Table of density of states near the Fermi level and maximum atomic spin moment for sheets that contain sulfur

Scope: 10 sheets that contain sulfur. Quantities: density of states near the Fermi level and maximum atomic spin moment. Method: PBE, run in VASP. The geometries used here come from an earlier relaxation with PBEsol.

<table>
<tr><th>crystal</th><th>DOS within 0.2 eV of the Fermi level (states/eV per atom)</th><th>max. spin moment of an atom (μB)</th></tr>
<tr><td>Mn2P2Te3S3</td><td>0.356</td><td>3.89</td></tr>
<tr><td>VSeS</td><td>0.365</td><td>0.84</td></tr>
<tr><td>VW2Se2S4</td><td>0.395</td><td>0.39</td></tr>
<tr><td>ReW2MoSeS7</td><td>0.421</td><td>0.50</td></tr>
<tr><td>CrNiS2Br2</td><td>0.426</td><td>2.80</td></tr>
<tr><td>HfVS4</td><td>0.444</td><td>1.02</td></tr>
<tr><td>HfTiVS6</td><td>0.445</td><td>0.87</td></tr>
<tr><td>ZrTiVS6</td><td>0.469</td><td>0.79</td></tr>
<tr><td>ZrVS4</td><td>0.503</td><td>0.96</td></tr>
<tr><td>V3Se4S2</td><td>0.555</td><td>0.48</td></tr>
</table>

Sorting by maximum atomic spin moment gives no clear ordering of the density of states near the Fermi level. Averaged over the 7 crystals that contain vanadium, the density of states near the Fermi level is 0.454 states/eV per atom. Over the remaining crystals it is 0.401 states/eV per atom.